Table of elastic constant C44 and Young's modulus: crystals that contain tungsten

Here we compare 14 crystals that contain tungsten by their elastic constant C44 and Young's modulus. The values are not measured but calculated, with PET-MAD-S 1.6 in UPET.

```
crystal             C44 (GPa)  Young's modulus (GPa)
WS3 (P4/nmm)             9.33                  59.96
SrWO4 (I4_1/amd)        21.32                  63.66
Ca2WMoO8 (I-4)          35.02                 101.24
WO3 (R-3c)              40.51                 125.17
Ti5W3C4 (R3m)           24.31                 166.99
PtWGe2 (Heusler)        54.23                 189.81
NbWO4 (I-4m2)           25.90                 222.85
W4BO (I-4m2)            62.04                 269.45
TiAlWC (P-3m1)         134.85                 273.29
WSiC2 (R3m)             87.62                 291.63
TaWMo3P5 (P3m1)        150.53                 312.84
Ru2W (cubic Laves)     121.29                 315.03
VWCN (P3m1)            160.90                 320.28
ZrNb3WC5 (R3m)         199.42                 399.86
```

Of all the crystals listed, ZrNb3WC5 has the highest elastic constant C44 (199.42 GPa) and WS3 the lowest (9.33 GPa). Crystals with a higher Young's modulus mostly have a higher elastic constant C44 as well. Compare Ti5W3C4 with Ca2WMoO8. The Young's modulus of Ti5W3C4 is 166.99 GPa, that of Ca2WMoO8 101.24 GPa, and yet the elastic constant C44 of Ti5W3C4 (24.31 GPa) is lower than that of Ca2WMoO8 (35.02 GPa). NbWO4 and WO3 also run against the tendency. Although the Young's modulus of NbWO4 is higher (222.85 GPa, compared with 125.17 GPa for WO3), its elastic constant C44 is lower, at 25.90 GPa as opposed to 40.51 GPa.